## Films with (100) faces that contain molybdenum: work function, mean nearest-neighbour distance and surface energy

The numbers below are calculated, not measured: work function, mean nearest-neighbour distance and surface energy for 9 films with (100) faces that contain molybdenum, obtained with r2SCAN in the unnamed code.

```
crystal,crystal structure,film,work function (eV),mean nearest-neighbour distance (Å),surface energy (J/m²)
TaMo(100),Cmmm,6.5 Å,3.84,2.6277,3.565
NbMo5(100),P2/m,11.0 Å,3.89,2.6083,3.291
NbW2Mo3(100),C2/m,4.7 Å,4.00,2.6020,4.077
TiMo6(100),C2/m,8.9 Å,4.03,2.5625,3.172
W2MoSi4Ge2(100),Fmm2,4.6 Å,4.71,2.5451,2.020
WMo5(100),P2/m,5.4 Å,3.98,2.5178,3.354
Al6CuIrMo(100),I4mm,8.0 Å,4.40,2.4868,1.423
CoMo2S4(100),C2/m,11.3 Å,3.92,2.2731,2.518
VMoC(100),I-4m2,6.2 Å,4.39,2.0214,2.269
```

If you sort by work function, W2MoSi4Ge2(100) comes out on top with 4.71 eV and TaMo(100) at the bottom with 3.84 eV. On the whole, work function and surface energy move in opposite directions here. Where the work function is larger, the surface energy is usually lower. For NbW2Mo3(100) and NbMo5(100), the work function is 4.00 eV and 3.89 eV, and the surface energy is 4.077 J/m² and 3.291 J/m². Here the crystal with the larger work function has the higher surface energy, against the tendency.